# Results for point defects in crystals that contain carbon: distance to the site's neighbours and density of states near the Fermi level

The table lists the distance to the site's neighbours and density of states near the Fermi level of 8 point defects in crystals that contain carbon, calculated with r2SCAN+rVV10 in the unnamed code.

| crystal | crystal structure | defect | mean distance to neighbours (Å) | DOS within 0.4 eV of the Fermi level (states/eV per atom) |
|---|---|---|---|---|
| Si2GeSnC2 | P3m1 | P-doped, cell of 36 atoms | 2.345 | 0.13 |
| Zr3C2 | R-3c | 6.25% N | 2.312 | 0.57 |
| HfTa4C5 | R-3m | 20% N | 2.277 | 0.27 |
| Ti7TaC4 | R3m | Zr-doped, cell of 48 atoms | 2.243 | 0.51 |
| Si7C | C2/m | N-doped, cell of 32 atoms | 2.133 | 0.11 |
| GeSn6C5 | P3m1 | 16.7% Ga | 2.077 | 0.09 |
| Nb2Si3C5 | P3m1 | N-doped, cell of 40 atoms | 1.975 | 0.31 |
| YC2 | I4/mmm | Si-doped, cell of 24 atoms | 1.726 | 0.25 |

The density of states near the Fermi level and the distance to the site's neighbours show no clear relation in this table. Averaged over the 3 crystals that contain silicon, the density of states near the Fermi level is 0.18 states/eV per atom. For the rest it is 0.34 states/eV per atom.